Density of states near the Fermi level and Fermi velocity across crystals of space group I4/mmm that contain gallium

Table entries give the density of states near the Fermi level and Fermi velocity for 7 crystals of space group I4/mmm that contain gallium. These values come from LDA calculations carried out in FLEUR MaX-R8.1. The structures were not relaxed at the level used here. They were relaxed beforehand with PBEsol. Unlike the other columns, the mean atomic mass comes from the formula alone.

| crystal | DOS within 0.2 eV of the Fermi level (states/eV per atom) | mean Fermi velocity (×10⁵ m/s) | mean atomic mass (u) |
|---|---|---|---|
| Ga3Au | 0.390 | 12.406 | 101.5 |
| NbGa3 | 0.162 | 3.462 | 75.5 |
| ZrGa3 | 0.283 | 7.243 | 75.1 |
| TiGa3 | 0.361 | 5.487 | 64.3 |
| MnGaNi2 | 0.632 | 3.133 | 60.5 |
| Mn3Ga | 1.049 | 2.466 | 58.6 |
| Ti2GaCu | 1.092 | 3.187 | 57.3 |

In general, the mean atomic mass rises with the Fermi velocity, though not in every case. The tendency does not hold for ZrGa3 and NbGa3: ZrGa3 has the higher Fermi velocity, 7.243 ×10⁵ m/s against 3.462 ×10⁵ m/s, but a lower mean atomic mass, 75.1 u against 75.5 u.